Change in volume per atom, substitution energy and distance to the site's neighbours across sulfur-doped crystals

The table lists 9 sulfur-doped crystals with their change in volume per atom, substitution energy and distance to the site's neighbours. I calculated all values with PET-OMAD-S in UPET.

```
crystal     crystal structure                     defect  change in volume (%)  substitution energy (eV)  mean distance to neighbours (Å)
Ti4MoN5                  C2/m  S-doped, cell of 30 atoms                 3.786                       2.0                           2.3731
BaIr2P2                I4/mmm  S-doped, cell of 25 atoms                -0.226                       0.8                           2.4130
KMo3Se3                P6_3/m  S-doped, cell of 28 atoms                -0.532                      -0.3                           2.5166
Ta2WMoC4                 Amm2  S-doped, cell of 24 atoms                 2.820                      -0.9                           2.3428
Hf5C2N3                  R-3m  S-doped, cell of 30 atoms                 3.106                       1.9                           2.4768
Hf2TiNb3N6               P3m1  S-doped, cell of 48 atoms                 2.161                       2.9                           2.3714
InSb              zinc blende  S-doped, cell of 32 atoms                -1.289                      -0.6                           2.6951
Hg4Te3Se                P-43m  S-doped, cell of 32 atoms                -0.770                       0.1                           2.5846
AlInSbP                   R3m  S-doped, cell of 28 atoms                -2.212                      -1.5                           2.5415
```

- On the whole, a larger distance to the site's neighbours mostly comes with a smaller change in volume per atom here.
- Compare S-doped Ti4MoN5 with S-doped Ta2WMoC4: S-doped Ti4MoN5 has the larger distance to the site's neighbours (2.3731 Å versus 2.3428 Å), but a change in volume per atom (3.786 %) that is larger than that of S-doped Ta2WMoC4 (2.820 %).
- I find the largest distance to the site's neighbours for S-doped InSb (2.6951 Å) and the smallest for S-doped Ta2WMoC4 (2.3428 Å).
- The 3 crystals that contain nitrogen have a mean distance to the site's neighbours of 2.4071 Å. The others average 2.5156 Å.

Neutral defects only. The energies assume atoms are exchanged with the pure elements.